Using GPAW 26.7.0 with LDA, we calculated the formation energy and band gap of 16 crystals that contain zinc. The results are tabulated here. The formula alone determines the mean atomic mass listed in the table.

```
crystal,structure,formation energy (eV/atom),mean atomic mass (u),band gap (eV)
ZnCd3Pt3Sn,Pmm2,-0.19,138.3,0.000
Zn2Pb,antifluorite,0.33,112.7,0.000
Zn5HgTe6,P3m1,-0.35,107.8,0.539
ZnCd2Te2Se,Imm2,-0.42,104.1,0.511
ZnPtGe2,P-3m1,-0.22,101.4,0.000
Zn5CdTe3S3,P3m1,-0.54,76.5,0.000
Mg3Zn2Cd3Se8,Pm,-0.82,73.3,1.163
Zn5CdTeSe3S2,Cm,-0.64,72.3,0.610
ZnCd2SeS2,I-4m2,-0.69,72.2,0.911
ZnGa2Se2S2,Cmm2,-0.71,61.0,1.288
Zn2SeS,P3m1,-0.78,60.4,1.469
Zn3CdS4,P3m1,-0.83,54.6,1.517
ZnCdO2,P4/mmm,-1.30,52.4,0.000
MgZn2CdO4,P4/mmm,-1.80,41.4,0.000
ZnO,rock salt,-1.59,40.7,1.130
MgZnO2,Ima2,-2.29,30.4,1.926
```

- Crystals with a higher formation energy tend to have a higher mean atomic mass as well.
- This does not hold for ZnCd2SeS2 and Mg3Zn2Cd3Se8: ZnCd2SeS2 has the higher formation energy (−0.69 eV/atom against −0.82 eV/atom), but its mean atomic mass is lower (72.2 u against 73.3 u).
- A mean formation energy of −1.75 eV/atom is found for the 4 crystals that contain oxygen. The remaining crystals average −0.49 eV/atom.
- We find the lowest formation energy for MgZnO2, −2.29 eV/atom, and the highest for Zn2Pb, 0.33 eV/atom.

These results do not establish that every crystal listed can be made, and some are known only from calculations.